**Table of band gaps for crystals that contain copper**

The table lists the band gaps of 13 crystals that contain copper, calculated with HSE06+D3(BJ) in VASP. Before these calculations, the structures had been relaxed with PBEsol. The mean atomic mass is not a result of the calculations. It follows directly from the chemical formula. Whether every crystal here can be made is not something these calculations answer, and some exist only on paper.

```
crystal     structure  mean atomic mass (u)  band gap (eV)
CuBiTe2          Pnma                 131.9           0.59
ZnCu2SiTe4      I-42m                  91.4           0.98
LaCuTeO        P4/nmm                  86.5           2.17
TlCuSn2P4         I-4                  78.7           0.67
InCuSn2P4         I-4                  67.5           1.06
BaCu2O2      I4_1/amd                  59.3           2.63
Cu5Ag3O4           Cm                  58.8           1.42
Cu2ZnSnS4         I-4                  54.9           1.32
Cu7AgO4          R-3m                  51.4           1.94
CuP2           P2_1/c                  41.8           1.45
Na2CuCl3        P-3m1                  36.0           3.66
AlGaCu2O4       P-3m1                  36.0           2.87
NaCuO          I4/mmm                  34.2           2.63
```

The largest band gap belongs to Na2CuCl3, at 3.66 eV. The smallest band gap belongs to CuBiTe2, at 0.59 eV. As a tendency, a larger band gap goes with a lower mean atomic mass. A few crystals may depart from it. Not every pair follows the tendency. LaCuTeO has the larger band gap (2.17 eV, compared with 1.32 eV for Cu2ZnSnS4), yet its mean atomic mass is higher (86.5 u, compared with 54.9 u).